**Calculated effective electron mass, band gap and density of crystals that contain bromine**

Below are the effective electron mass, band gap and density of 11 crystals that contain bromine. These were computed, not measured. We used r2SCAN as run in VASP 6.6.1.

```
crystal       structure  electron mass (mₑ)  band gap (eV)  density (g/cm³)
InBr               Cmcm               0.245          1.273              5.0
RbBr          rock salt               0.387          4.888              3.3
CsPbIBr2           Amm2               0.188          1.787              4.6
CaBrCl         P2_12_12               0.878          5.393              2.8
Cs2SnI3Br3          R3m               0.319          0.946              4.4
TiZnBr6             R-3               1.348          1.357              4.7
Mg4AsBr4Cl          P-6               0.282          2.518              3.2
CuBr        zinc blende               0.188          0.894              5.3
CsRbGe2Br6           Pm               0.628          3.546              3.7
CsRbCd2Br6        Fm-3m               0.189          1.428              4.5
CsMgBr3            R-3m               0.391          4.497              4.1
```

A higher density generally went with a smaller band gap. This was a tendency, not a strict rule. CsPbIBr2 went against this. Its density was higher than that of Cs2SnI3Br3 (4.6 g/cm³ against 4.4 g/cm³). Yet its band gap was larger: 1.787 eV against 0.946 eV. Likewise, CsMgBr3 did not follow the pattern when set against Mg4AsBr4Cl. Its density was higher: 4.1 g/cm³ compared with 3.2 g/cm³. Its band gap was nevertheless larger: 4.497 eV compared with 2.518 eV. The highest density belonged to CuBr. It came to 5.3 g/cm³. The lowest belonged to CaBrCl, at 2.8 g/cm³.